What follows is a table of 13 films that contain germanium with their work function and density of states near the Fermi level, each value calculated with r2SCAN+rVV10 in VASP. The geometries come from an earlier relaxation with PBEsol, not from these calculations.

<table>
<tr><th>crystal</th><th>crystal structure</th><th>film</th><th>work function (eV)</th><th>DOS within 0.2 eV of the Fermi level (states/eV per atom)</th></tr>
<tr><td>TaGe2(0001)</td><td>P6_222</td><td>6.7 Å</td><td>4.41</td><td>0.890</td></tr>
<tr><td>TiSiGe(001)</td><td>C2/c</td><td>8.6 Å</td><td>3.94</td><td>0.801</td></tr>
<tr><td>HfTiGe2(010)</td><td>Amm2</td><td>5.7 Å</td><td>4.16</td><td>0.800</td></tr>
<tr><td>YCo2Ge2(100)</td><td>I4/mmm</td><td>7.8 Å</td><td>4.35</td><td>0.767</td></tr>
<tr><td>LaNi2Ge2(100)</td><td>I4/mmm</td><td>8.3 Å</td><td>3.99</td><td>0.592</td></tr>
<tr><td>WGe2(001)</td><td>I4/mmm</td><td>16.4 Å</td><td>4.65</td><td>0.498</td></tr>
<tr><td>LaAlGe(110)</td><td>–</td><td>8 Å, Al at the surface</td><td>3.65</td><td>0.468</td></tr>
<tr><td>Ni2SiGe(010)</td><td>Pmc2_1</td><td>11.3 Å</td><td>4.43</td><td>0.460</td></tr>
<tr><td>ZrTiSi2Ge2(110)</td><td>F222</td><td>6.5 Å</td><td>4.39</td><td>0.455</td></tr>
<tr><td>NiPd2IrGe2(001)</td><td>P-4m2</td><td>19.1 Å</td><td>4.81</td><td>0.408</td></tr>
<tr><td>GeSn(100)</td><td>C2/m</td><td>16.1 Å</td><td>4.47</td><td>0.406</td></tr>
<tr><td>Pt2SiGe(001)</td><td>P2_1/c</td><td>7.3 Å</td><td>4.94</td><td>0.334</td></tr>
<tr><td>Pd2SiGe(100)</td><td>P2_1</td><td>9.8 Å</td><td>4.65</td><td>0.295</td></tr>
</table>

The work function and the density of states near the Fermi level broadly run against each other here, so that a larger work function usually comes with a lower density of states near the Fermi level. Not every pair fits, though. TaGe2(0001) has a work function of 4.41 eV and LaAlGe(110) one of 3.65 eV, so TaGe2(0001) is the one with the larger work function, and still its density of states near the Fermi level of 0.890 states/eV per atom is higher than the 0.468 states/eV per atom of LaAlGe(110). The 3 crystals that contain titanium have a mean density of states near the Fermi level of 0.685 states/eV per atom, while the others average 0.512 states/eV per atom. TaGe2(0001) and Ni2SiGe(010) have nearly the same work function, 4.41 eV and 4.43 eV, yet their densities of states near the Fermi level differ clearly, at 0.890 states/eV per atom and 0.460 states/eV per atom.